# Films with (10-10) faces that contain arsenic: ionisation energy and surface energy

Listed here are 9 films with (10-10) faces that contain arsenic together with their ionisation energy and surface energy. The calculations used r2SCAN as implemented in the unnamed code.

| crystal | crystal structure | film | ionisation energy (eV) | surface energy (J/m²) |
|---|---|---|---|---|
| Al3In3SbAs3P2(10-10) | P31m | 6.2 Å | 5.51 | 0.668 |
| GaAs(10-10) | wurtzite | 17.5 Å | 5.08 | 0.621 |
| AlAs(10-10) | wurtzite | 3.5 Å | 5.91 | 0.612 |
| AlGaInAs3(10-10) | P6_3mc | 10.6 Å | 5.08 | 0.572 |
| In6SbAs3P2(10-10) | P31m | 19.3 Å | 5.09 | 0.558 |
| In6SbAs2P3(10-10) | P31m | 13.0 Å | 5.15 | 0.523 |
| InAs(10-10) | wurtzite | 14.9 Å | 5.08 | 0.499 |
| Al3In3Sb2AsP3(10-10) | P31m | 18.9 Å | 4.64 | 0.297 |
| Zn6As3BrCl2(10-10) | P31m | 18.5 Å | 4.82 | 0.130 |

Surface energy ranges from 0.130 J/m² for Zn6As3BrCl2(10-10) up to 0.668 J/m² for Al3In3SbAs3P2(10-10). As a rule, the entries with a higher surface energy are also those with a higher ionisation energy. The trend does not hold for GaAs(10-10) and In6SbAs2P3(10-10). Although the surface energy of GaAs(10-10) is higher (0.621 J/m² versus 0.523 J/m²), its ionisation energy is lower (5.08 eV versus 5.15 eV).